# Calculated elastic constant C12, longitudinal speed of sound and heat capacity at 300 K of crystals of two elements

In the table, 6 crystals of two elements are listed together with their elastic constant C12, longitudinal speed of sound and heat capacity at 300 K, obtained from PBEsol calculations performed in VASP.

| crystal | C12 (GPa) | longitudinal speed of sound (km/s) | isobaric heat capacity at 300 K (J/(K·mol of atoms)) |
|---|---|---|---|
| SiO2 (rutile) | 200.5 | 11.674 | 14.1 |
| Si7Sn (R3m) | 54.8 | 6.903 | 20.7 |
| HfNi2 (cubic Laves) | 143.1 | 5.069 | 24.6 |
| AlPt (P2_13) | 144.8 | 4.950 | 23.2 |
| CuSe2 (Pa-3) | 61.2 | 4.255 | 24.9 |
| Na2Te (antifluorite) | 13.1 | 3.434 | 24.9 |

Of the crystals listed, SiO2 has the highest longitudinal speed of sound, 11.674 km/s, and Na2Te has the lowest longitudinal speed of sound, 3.434 km/s. In general, the heat capacity at 300 K is lower where the longitudinal speed of sound is higher. Compare HfNi2 and AlPt: the longitudinal speed of sound is higher for HfNi2 (5.069 km/s against 4.950 km/s), whereas the heat capacity at 300 K of HfNi2 is higher (24.6 J/(K·mol of atoms) against 23.2 J/(K·mol of atoms)). This does not follow the tendency.